# Density of states near the Fermi level, mean nearest-neighbour distance and density of crystals that contain sulfur

Here we look at 11 crystals that contain sulfur. For each one, the density of states near the Fermi level, mean nearest-neighbour distance and density were computed with PBE, using VASP, and the results are collected in the table.

```json
[
  {"crystal": "Sn2Te2SeS (Pm)", "DOS within 0.2 eV of the Fermi level (states/eV per atom)": 0.36, "mean nearest-neighbour distance (Å)": 2.7802, "density (g/cm³)": 5.349},
  {"crystal": "Cd3Te2S (P-3m1)", "DOS within 0.2 eV of the Fermi level (states/eV per atom)": 0.30, "mean nearest-neighbour distance (Å)": 2.9311, "density (g/cm³)": 6.630},
  {"crystal": "YS (rock salt)", "DOS within 0.2 eV of the Fermi level (states/eV per atom)": 0.47, "mean nearest-neighbour distance (Å)": 2.7638, "density (g/cm³)": 4.757},
  {"crystal": "NaS (CsCl type)", "DOS within 0.2 eV of the Fermi level (states/eV per atom)": 0.94, "mean nearest-neighbour distance (Å)": 2.9460, "density (g/cm³)": 2.322},
  {"crystal": "NbCrS2O2 (Cmmm)", "DOS within 0.2 eV of the Fermi level (states/eV per atom)": 0.40, "mean nearest-neighbour distance (Å)": 2.1344, "density (g/cm³)": 4.612},
  {"crystal": "YPbPS (P4/mmm)", "DOS within 0.2 eV of the Fermi level (states/eV per atom)": 0.05, "mean nearest-neighbour distance (Å)": 2.9058, "density (g/cm³)": 6.044},
  {"crystal": "Nb4PC2S (P-6m2)", "DOS within 0.2 eV of the Fermi level (states/eV per atom)": 0.43, "mean nearest-neighbour distance (Å)": 2.3102, "density (g/cm³)": 6.941},
  {"crystal": "Ga2TeS2 (I4/mmm)", "DOS within 0.2 eV of the Fermi level (states/eV per atom)": 0.70, "mean nearest-neighbour distance (Å)": 2.6983, "density (g/cm³)": 5.452},
  {"crystal": "Mn2BeSeS2 (P3m1)", "DOS within 0.2 eV of the Fermi level (states/eV per atom)": 0.30, "mean nearest-neighbour distance (Å)": 2.2889, "density (g/cm³)": 3.555},
  {"crystal": "HfSnS4 (Cmmm)", "DOS within 0.2 eV of the Fermi level (states/eV per atom)": 0.07, "mean nearest-neighbour distance (Å)": 2.5228, "density (g/cm³)": 5.035},
  {"crystal": "Al4TeSe2S (Cm)", "DOS within 0.2 eV of the Fermi level (states/eV per atom)": 0.05, "mean nearest-neighbour distance (Å)": 2.5100, "density (g/cm³)": 3.511}
]
```

If you look for a link between density of states near the Fermi level and mean nearest-neighbour distance here, you will not find a clear one.